We calculated estimated Vickers hardness, transverse speed of sound and maximum zone-centre phonon frequency without LO shift for 11 crystals that contain antimony with PET-MAD-S 1.6, running UPET. The values follow.

| crystal | structure | estimated Vickers hardness (GPa) | transverse speed of sound (km/s) | max. phonon at Γ, no LO shift (cm⁻¹) |
|---|---|---|---|---|
| Ga3InSb4 | Pm | 4.15 | 2.228 | 214.46 |
| Al2GaInSb4 | P-4m2 | 3.74 | 2.245 | 322.13 |
| Al4SbAs3 | Amm2 | 5.40 | 3.049 | 369.89 |
| Ga4Sb2AsP | P3m1 | 5.38 | 2.620 | 352.34 |
| Al3InSbP3 | Pmm2 | 5.37 | 3.154 | 423.93 |
| AlGa2Sb2As | Imm2 | 5.03 | 2.583 | 343.54 |
| GaInSbP | Pmm2 | 4.50 | 2.404 | 303.21 |
| AlGa3SbP3 | Pmm2 | 6.49 | 3.197 | 430.57 |
| Al3SbAsP | Imm2 | 5.56 | 3.225 | 401.44 |
| Ga3In2Sb5 | Imm2 | 3.78 | 2.120 | 210.61 |
| Ga2InSb2As | Imm2 | 4.30 | 2.271 | 229.01 |

At the ends of the estimated Vickers hardness range stand Al2GaInSb4, with 3.74 GPa, and AlGa3SbP3, with 6.49 GPa. Broadly, transverse speed of sound rises with estimated Vickers hardness.

The tendency fails for Ga3InSb4 and Al2GaInSb4: estimated Vickers hardness 4.15 GPa against 3.74 GPa, transverse speed of sound 2.228 km/s against 2.245 km/s. The crystal with the higher estimated Vickers hardness, Ga3InSb4, has the lower transverse speed of sound. Split by whether they contain indium, the crystals give mean estimated Vickers hardnesses of 4.31 GPa for the 6 that do and 5.57 GPa for the others.